Point defects in crystals that contain tantalum and their maximum gap near the Fermi level and maximum atomic spin moment

For this table we took 9 point defects in crystals that contain tantalum and ran PBEsol calculations in VASP 6.6.1 to get their maximum gap near the Fermi level and maximum atomic spin moment.

| crystal | crystal structure | defect | max. gap near the Fermi level (eV) | max. spin moment of an atom (μB) |
|---|---|---|---|---|
| LuYTa2O8 | C2 | 6.25% F | 3.33 | 0.40 |
| Ta2NiO6 | P4_2/mnm | Fe-doped, cell of 36 atoms | 0.62 | 3.71 |
| Ta3VO10 | Pm | 5% N | 0.56 | 0.50 |
| TaNbAl2O8 | Cm | 4.17% P | 1.51 | 0.28 |
| Ta2O5 | Pmmn | 10% N | 0.70 | 0.60 |
| Ta3Al3N8 | Pm | Al vacancy (site 3 of 3), cell of 41 atoms | 0.98 | 0.47 |
| K2TaSbO6 | Fm-3m | close pair of N dopants, cell of 40 atoms | 1.11 | 0.56 |
| TaNbO5 | P2/m | H-doped, cell of 28 atoms | 2.68 | 0.23 |
| YScTa2O8 | P2 | Sc interstitial, cell of 25 atoms | 3.14 | 0.20 |

When we lined up maximum gap near the Fermi level against maximum atomic spin moment, the crystals with a larger maximum gap near the Fermi level mostly had a smaller maximum atomic spin moment, though not in every case. Take LuYTa2O8 with 6.25% F and H-doped TaNbO5. LuYTa2O8 with 6.25% F had a larger maximum gap near the Fermi level (3.33 eV vs. 2.68 eV) but a larger maximum atomic spin moment (0.40 μB vs. 0.23 μB), which went against the trend. Looking down the maximum gap near the Fermi level column, LuYTa2O8 with 6.25% F came out on top with 3.33 eV, while Ta3VO10 with 5% N was at the other end with 0.56 eV.